### Calculated values: density and mean nearest-neighbour distance of crystals that contain tin

Here are density and mean nearest-neighbour distance of 14 crystals that contain tin. Every number comes from an r2SCAN calculation in VASP.

```
crystal       structure  density (g/cm³)  mean nearest-neighbour distance (Å)
Th2Sn3Bi3          R-3m             10.5                                3.429
Sn2Pb4Te4SeS         Cm              7.2                                2.992
Zr10AlSnPb6       P-31m              9.4                                2.926
AgSn2          fluorite              7.5                                2.911
Zr5AlSn3       P6_3/mcm              7.2                                2.880
Sn2Bi2Se5            Cm              6.4                                2.806
ZnIn2SnSb4        I-42m              5.6                                2.726
Si5Ge6Sn3           R3m              4.6                                2.456
Si5Sn             P-3m1              3.3                                2.400
Si3Ge3SnC            Pm              4.5                                2.207
Sr2NbSnO6          I4/m              5.8                                2.139
Si4GeSn2C5         P3m1              4.9                                1.980
InCuGeSnO6           R3              6.7                                1.968
Ge3Sn3N8            P-6              5.7                                1.896
```

Density tends to follow mean nearest-neighbour distance: the entries with a larger mean nearest-neighbour distance mostly show a higher density. Compare Si5Ge6Sn3 with InCuGeSnO6: mean nearest-neighbour distance 2.456 Å against 1.968 Å, so Si5Ge6Sn3 has the larger mean nearest-neighbour distance. Its density, 4.6 g/cm³, is still lower than the 6.7 g/cm³ of InCuGeSnO6. Of all entries, Th2Sn3Bi3 has the largest mean nearest-neighbour distance, at 3.429 Å. Ge3Sn3N8 has the smallest, at 1.896 Å.